# Mean nearest-neighbour distance and effective electron mass for a set of sheets that contain antimony

The mean nearest-neighbour distance and effective electron mass of 9 sheets that contain antimony are listed below. They were computed with VASP, using r2SCAN.

\begin{tabular}{lrr}
\hline
crystal & mean nearest-neighbour distance (Å) & electron mass (mₑ) \\
\hline
Sb2AsPO8 & 1.676 & 1.01 \\
Sb2TeSe2 & 2.879 & 0.12 \\
BiSbTe2Se & 2.962 & 0.11 \\
GaGe2SbS5 & 2.594 & 0.57 \\
BiSb3Te5Se & 2.936 & 0.12 \\
Sb2AsPS8 & 2.158 & 0.56 \\
Sb2AsPSe8 & 2.318 & 0.22 \\
GeSb2Te3S & 2.876 & 0.18 \\
Bi5SbTe8Se & 3.065 & 0.11 \\
\hline
\end{tabular}

In most cases, a larger mean nearest-neighbour distance goes with a smaller effective electron mass. GaGe2SbS5 and Sb2AsPS8 go against this tendency. The mean nearest-neighbour distance of GaGe2SbS5 is larger, 2.594 Å against 2.158 Å. Yet its effective electron mass is larger, 0.57 mₑ against 0.56 mₑ.